For each of the 17 point defects in crystals that contain zirconium below, the distance to the site's neighbours and density of states near the Fermi level were calculated with PBE, using Quantum ESPRESSO.

```
crystal     crystal structure                                                               defect  mean distance to neighbours (Å)  DOS within 0.4 eV of the Fermi level (states/eV per atom)
ZrTiN                    Cmmm                                            O-doped, cell of 24 atoms                           2.1739                                                      0.562
ZrHf5N6                 P-6m2                                                                20% W                           2.1981                                                      0.348
ZrTi2N3                I4/mmm                                            W-doped, cell of 30 atoms                           2.2234                                                      0.411
Zr3O                     R-3c                                            N-doped, cell of 32 atoms                           2.2502                                                      0.632
ZrN                 rock salt                                           Hf-doped, cell of 32 atoms                           2.2594                                                      0.322
ZrTaC2                 P4/mmm  Ti-doped, −1.6% biaxial strain in the (001) plane, cell of 32 atoms                           2.2727                                                      0.254
Zr3NbN4                I4/mmm                                                              12.5% O                           2.3230                                                      0.405
ZrHf7C8                  C2/m                                                              12.5% N                           2.3297                                                      0.151
ZrHf2CN                   R3m                                                              14.3% B                           2.3357                                                      0.521
ZrTi3N4                  Cmmm                                            P-doped, cell of 32 atoms                           2.3630                                                      0.431
Zr3Ti4NbN8                 Pm                                                              6.25% S                           2.4549                                                      0.393
Zr2HfCN2                 Imm2                                                               10% Cl                           2.5467                                                      0.286
ZrHfTi2Si8                 Cm                                           Mg-doped, cell of 24 atoms                           2.7363                                                      0.255
ZrTe                NiAs type                                           Br-doped, cell of 36 atoms                           2.9185                                                      0.501
Zr2Au                  I4/mmm                                           Cd-doped, cell of 27 atoms                           3.0880                                                      0.733
ZrMo2             cubic Laves                                           Ti-doped, cell of 24 atoms                           3.1638                                                      0.648
Zr2SnC               P6_3/mmc                                                             12.5% Ge                           3.2131                                                      0.362
```

The distance to the site's neighbours and the density of states near the Fermi level do not appear to be related in any consistent way here. In terms of density of states near the Fermi level, Cd-doped Zr2Au comes top with 0.733 states/eV per atom and ZrHf7C8 with 12.5% N bottom with 0.151 states/eV per atom.